Calculated change in volume per atom and distance to the site's neighbours for point defects in crystals that contain aluminium

Each row of the table is one of 16 point defects in crystals that contain aluminium. The columns hold change in volume per atom and distance to the site's neighbours, and these were computed in MACE with MACE-MPA-0+D3(BJ).

```
crystal     crystal structure                      defect  change in volume (%)  mean distance to neighbours (Å)
AlGa5N6                  P3m1   O-doped, cell of 36 atoms                   0.6                           2.0423
Al3Ga2InN6               P3m1                      25% Si                  -0.7                           1.8450
AlAgS2                  I-42d  Ti-doped, cell of 32 atoms                   0.5                           2.2930
Al2In4Sb5P               P3m1  Te-doped, cell of 36 atoms                   0.1                           2.8358
Al3Ga5Se8                P3m1                    16.7% Cd                   0.8                           2.6205
Al4TeSeS2                P3m1  Zn-doped, cell of 32 atoms                  -0.5                           2.4331
ScAlO3                    R3c                    12.5% Co                   0.6                           1.9388
Al4C3                    R-3m  Tl-doped, cell of 49 atoms                   1.9                           2.1112
Al2AsP                    R3m  Te-doped, cell of 28 atoms                   1.1                           2.6658
Al2O3                    C2/m  Pb-doped, cell of 40 atoms                   3.8                           2.0941
MgZnAl4O8               F-43m  In-doped, cell of 28 atoms                   4.3                           2.1352
AlGaO3                    R32                    12.5% Zn                   1.6                           2.0781
Al2SeS                    R3m                    6.25% Fe                  -0.2                           2.3948
AlInAsP                   R3m  Pb-doped, cell of 28 atoms                   2.5                           2.7115
LaY2AlO6                   R3                     16.7% N                   2.0                           2.2446
AlInCu2O4                C2/m  Zn-doped, cell of 32 atoms                   1.9                           2.1624
```

For the change in volume per atom, the two ends of the range are In-doped MgZnAl4O8 and Al3Ga2InN6 with 25% Si. In-doped MgZnAl4O8 sits at the top with 4.3 %, and Al3Ga2InN6 with 25% Si sits at the bottom with -0.7 %. We find no clear trend connecting distance to the site's neighbours and change in volume per atom for these crystals. A useful pair is Pb-doped Al2O3 and AlGaO3 with 12.5% Zn. Their distance to the site's neighbours is almost equal (2.0941 Å and 2.0781 Å), but the change in volume per atom is 3.8 % for Pb-doped Al2O3 and 1.6 % for AlGaO3 with 12.5% Zn.